The values below are band gaps of 10 crystals with the rock-salt structure, computed with HSE06@PBE as implemented in GPAW 26.7.0. Before these calculations, all structures had been relaxed with PBE. Mean atomic masses are taken from the formulas, while all other values are calculated.

```json
[
  {"crystal": "RbI", "mean atomic mass (u)": 106.18, "band gap (eV)": 4.7},
  {"crystal": "TlI", "mean atomic mass (u)": 165.64, "band gap (eV)": 2.7},
  {"crystal": "BaS", "mean atomic mass (u)": 84.70, "band gap (eV)": 3.1},
  {"crystal": "LiCl", "mean atomic mass (u)": 21.20, "band gap (eV)": 7.6},
  {"crystal": "RbCl", "mean atomic mass (u)": 60.46, "band gap (eV)": 6.1},
  {"crystal": "TlF", "mean atomic mass (u)": 111.69, "band gap (eV)": 3.3},
  {"crystal": "BaTe", "mean atomic mass (u)": 132.47, "band gap (eV)": 2.3},
  {"crystal": "KF", "mean atomic mass (u)": 29.05, "band gap (eV)": 8.1},
  {"crystal": "SrS", "mean atomic mass (u)": 59.84, "band gap (eV)": 3.6},
  {"crystal": "CsF", "mean atomic mass (u)": 75.95, "band gap (eV)": 7.2}
]
```

The band gap ranges from 2.3 eV for BaTe to 8.1 eV for KF. In this table, the band gap tends to fall as the mean atomic mass rises.

CsF has a higher mean atomic mass than SrS (75.95 u against 59.84 u), yet its band gap is larger: 7.2 eV against 3.6 eV. In mean atomic mass, RbCl and SrS are close, at 60.46 u and 59.84 u, yet in band gap they are well apart, at 6.1 eV and 3.6 eV.